Density of states near the Fermi level and work function of films that contain molybdenum

Using r2SCAN in GPAW, we calculated the density of states near the Fermi level and work function of 14 films that contain molybdenum, and the results are listed below. The geometries come from an earlier relaxation with PBEsol.

```
crystal            crystal structure                     film  DOS within 0.2 eV of the Fermi level (states/eV per atom)  work function (eV)
W2Mo5(001)                      C2/m                    5.2 Å                                                       1.09               3.848
Ta3Co2Mo(110)                   Fmm2                    6.4 Å                                                       1.08               4.442
WMo3(010)                       Immm                    8.9 Å                                                       0.81               4.695
W3Mo3Ge4P2(10-10)                  –    8 Å, P at the surface                                                       0.79               4.714
TaMo(010)                          –  14 Å, Ta at the surface                                                       0.73               4.724
In2WMoAs2(100)                  C2/m                    9.3 Å                                                       0.70               4.238
WMoGe2(10-10)                      –   8 Å, Ge at the surface                                                       0.66               4.461
MoP(11-20)                   WC type                   11.2 Å                                                       0.64               4.602
MoGe2(100)                      Pnma                    6.3 Å                                                       0.59               4.843
MoC(11-20)                   WC type                    4.3 Å                                                       0.58               4.252
TiMoSi2Ge2(100)                   C2                    8.4 Å                                                       0.51               4.428
TaMoC2(100)                     Imm2                    8.8 Å                                                       0.50               4.020
W2MoSi5Ge(010)                    Cm                    4.6 Å                                                       0.49               4.540
Hf2TiMoC4(010)                  C2/m                    7.9 Å                                                       0.31               3.535
```

For density of states near the Fermi level, the extremes are W2Mo5(001) (1.09 states/eV per atom), with the highest value, and Hf2TiMoC4(010) (0.31 states/eV per atom), with the lowest value. No clear pattern connects density of states near the Fermi level with work function across the table. The 3 crystals that contain carbon have a mean density of states near the Fermi level of 0.46 states/eV per atom. The rest average 0.74 states/eV per atom.